**Calculated work function, surface energy and density of states near the Fermi level for films with (10-10) faces**

The table lists work function, surface energy and density of states near the Fermi level for 16 films with (10-10) faces, calculated with PBEsol in the unnamed plane-wave code.

| crystal | crystal structure | film | work function (eV) | surface energy (J/m²) | DOS within 0.2 eV of the Fermi level (states/eV per atom) |
|---|---|---|---|---|---|
| Pd2Si(10-10) | P-62m | 22.4 Å | 4.8 | 1.7 | 0.21 |
| Pd2Ge(10-10) | P-62m | 11.6 Å | 4.8 | 1.6 | 0.29 |
| Al3Pt2(10-10) | P-3m1 | 14.6 Å | 4.7 | 2.1 | 0.23 |
| CoNiSi4(10-10) | R-3m | 4.4 Å | 4.6 | 2.0 | 0.44 |
| VMoN2(10-10) | P-3m1 | 7.2 Å | 4.5 | 2.4 | 0.64 |
| WMoN2(10-10) | P-3m1 | 9.8 Å | 4.5 | 2.2 | 0.46 |
| InNi3(10-10) | P6_3/mmc | 13.7 Å | 4.5 | 1.5 | 1.09 |
| CuAuSn2(10-10) | P-3m1 | 3.7 Å | 4.4 | 0.7 | 0.54 |
| Ti3In3Ir2(10-10) | P-62m | 19.0 Å | 4.2 | 2.0 | 0.57 |
| ZrTi2N3(10-10) | P-3m1 | 5.3 Å | 4.1 | 3.0 | 0.54 |
| RbFeCl3(10-10) | P6_3/mmc | 12.2 Å | 3.9 | 0.1 | 0.61 |
| MgCo2(10-10) | P6_3/mmc | 12.3 Å | 3.8 | 1.8 | 1.05 |
| Nb2N3(10-10) | P-3m1 | 7.8 Å | 3.7 | 2.2 | 0.24 |
| Nb2N(10-10) | P-31m | 4.6 Å | 3.6 | 2.9 | 0.71 |
| ZrN(10-10) | NiAs type | 8.2 Å | 3.4 | 2.4 | 0.38 |
| CaLi2(10-10) | P6_3/mmc | 10.6 Å | 2.8 | 0.5 | 0.77 |

Knowing the surface energy of a crystal in this set says little about its density of states near the Fermi level. The highest surface energy in the table belongs to ZrTi2N3(10-10) (3.0 J/m²), the lowest to RbFeCl3(10-10) (0.1 J/m²).